The following values of the lattice parameter c, formation energy and mean nearest-neighbour distance refer to 8 crystals of space group I-42d that contain selenium and were obtained from PET-MAD-S 1.6 calculations performed with UPET.

| crystal | c (Å) | formation energy (eV/atom) | mean nearest-neighbour distance (Å) |
|---|---|---|---|
| CaLa2Se4 | 9.10 | -2.334 | 2.99 |
| AgBSe2 | 9.16 | -0.145 | 2.23 |
| La2CdSe4 | 9.41 | -1.818 | 2.84 |
| CuBSe2 | 9.63 | -0.206 | 2.16 |
| AlCuSe2 | 11.02 | -0.757 | 2.41 |
| InCuSe2 | 11.72 | -0.554 | 2.47 |
| ScAgSe2 | 11.97 | -1.132 | 2.60 |
| TlAgSe2 | 12.22 | -0.256 | 2.65 |

Comparing the lattice parameter c with the formation energy across the table reveals no evident trend. At the upper end of the lattice parameter c values stands TlAgSe2, with 12.22 Å. At the lower end stands CaLa2Se4, with 9.10 Å. Although the lattice parameter c of CaLa2Se4 (9.10 Å) is close to that of AgBSe2 (9.16 Å), their formation energy values, -2.334 eV/atom and -0.145 eV/atom, are distinctly different.